Listed are 11 crystals of space group Fm-3m with their Fermi velocity, density of states near the Fermi level and lattice parameter a, as calculated with r2SCAN in the unnamed code.

\begin{tabular}{lrrr}
\hline
crystal & mean Fermi velocity (×10⁵ m/s) & DOS within 0.2 eV of the Fermi level (states/eV per atom) & a (Å) \\
\hline
AlAg3 & 13.867 & 0.26 & 6.44 \\
AlCu3 & 12.237 & 0.26 & 5.78 \\
Li3Au & 7.820 & 0.30 & 6.26 \\
TaMo3 & 7.221 & 0.47 & 6.36 \\
VMo3 & 6.643 & 0.51 & 6.21 \\
LaMg3 & 6.137 & 0.46 & 7.50 \\
Nb3Mo & 5.895 & 1.07 & 6.51 \\
TiTa3 & 4.301 & 1.64 & 6.57 \\
TiZn3 & 3.902 & 0.45 & 6.13 \\
Ni3Pd & 3.606 & 1.03 & 5.74 \\
TiCu3 & 3.507 & 0.70 & 5.86 \\
\hline
\end{tabular}

Of the crystals listed, AlAg3 has the highest Fermi velocity (13.867 ×10⁵ m/s) and TiCu3 the lowest Fermi velocity (3.507 ×10⁵ m/s). Crystals with a higher density of states near the Fermi level generally have a lower Fermi velocity.

The tendency does not hold for VMo3 and TiZn3: the density of states near the Fermi level of VMo3 is higher (0.51 states/eV per atom against 0.45 states/eV per atom), while its Fermi velocity is higher (6.643 ×10⁵ m/s against 3.902 ×10⁵ m/s). TiTa3 and TiCu3 also depart from the tendency: TiTa3 has the higher density of states near the Fermi level (1.64 states/eV per atom against 0.70 states/eV per atom), yet its Fermi velocity is higher (4.301 ×10⁵ m/s against 3.507 ×10⁵ m/s). The Fermi velocity averages 3.903 ×10⁵ m/s among the 3 crystals that contain titanium and 7.928 ×10⁵ m/s among the rest.